For 14 films with (100) faces, the maximum atomic spin moment and mean nearest-neighbour distance were computed at the PBE level with Quantum ESPRESSO. The results are collected in the table.

```json
[
  {"crystal": "VO2(100)", "crystal structure": "P4_2/mnm", "film": "4.6 Å", "max. spin moment of an atom (μB)": 0.8, "mean nearest-neighbour distance (Å)": 1.80},
  {"crystal": "MnO2(100)", "crystal structure": "rutile", "film": "6.7 Å", "max. spin moment of an atom (μB)": 2.5, "mean nearest-neighbour distance (Å)": 1.86},
  {"crystal": "FeCoB2(100)", "crystal structure": "Pmn2_1", "film": "6.0 Å", "max. spin moment of an atom (μB)": 1.9, "mean nearest-neighbour distance (Å)": 1.93},
  {"crystal": "MnCoB2(100)", "crystal structure": "Pmn2_1", "film": "7.6 Å", "max. spin moment of an atom (μB)": 2.7, "mean nearest-neighbour distance (Å)": 1.94},
  {"crystal": "MgNiF4(100)", "crystal structure": "Cmmm", "film": "13.2 Å", "max. spin moment of an atom (μB)": 1.7, "mean nearest-neighbour distance (Å)": 1.98},
  {"crystal": "FeCoSi2(100)", "crystal structure": "P2_1", "film": "4.4 Å", "max. spin moment of an atom (μB)": 1.8, "mean nearest-neighbour distance (Å)": 2.29},
  {"crystal": "MnCoSi(100)", "crystal structure": "Pnma", "film": "8.6 Å", "max. spin moment of an atom (μB)": 3.4, "mean nearest-neighbour distance (Å)": 2.31},
  {"crystal": "MnCdS2(100)", "crystal structure": "Pmn2_1", "film": "4.1 Å", "max. spin moment of an atom (μB)": 4.1, "mean nearest-neighbour distance (Å)": 2.38},
  {"crystal": "Co6Pd(100)", "crystal structure": "C2/m", "film": "4.2 Å", "max. spin moment of an atom (μB)": 1.9, "mean nearest-neighbour distance (Å)": 2.40},
  {"crystal": "Co2NiIr(100)", "crystal structure": "P2_1/m", "film": "10.3 Å", "max. spin moment of an atom (μB)": 2.0, "mean nearest-neighbour distance (Å)": 2.44},
  {"crystal": "NiPd(100)", "crystal structure": "Pmmn", "film": "6.7 Å", "max. spin moment of an atom (μB)": 0.9, "mean nearest-neighbour distance (Å)": 2.48},
  {"crystal": "Ni2Au(100)", "crystal structure": "C2/m", "film": "13.1 Å", "max. spin moment of an atom (μB)": 0.7, "mean nearest-neighbour distance (Å)": 2.54},
  {"crystal": "CaMnSi(100)", "crystal structure": "P4/nmm", "film": "9.8 Å", "max. spin moment of an atom (μB)": 2.4, "mean nearest-neighbour distance (Å)": 2.55},
  {"crystal": "TiFeSb4(100)", "crystal structure": "I422", "film": "13.3 Å", "max. spin moment of an atom (μB)": 2.5, "mean nearest-neighbour distance (Å)": 2.75}
]
```

Within this set of crystals, the mean nearest-neighbour distance shows no evident dependence on the maximum atomic spin moment.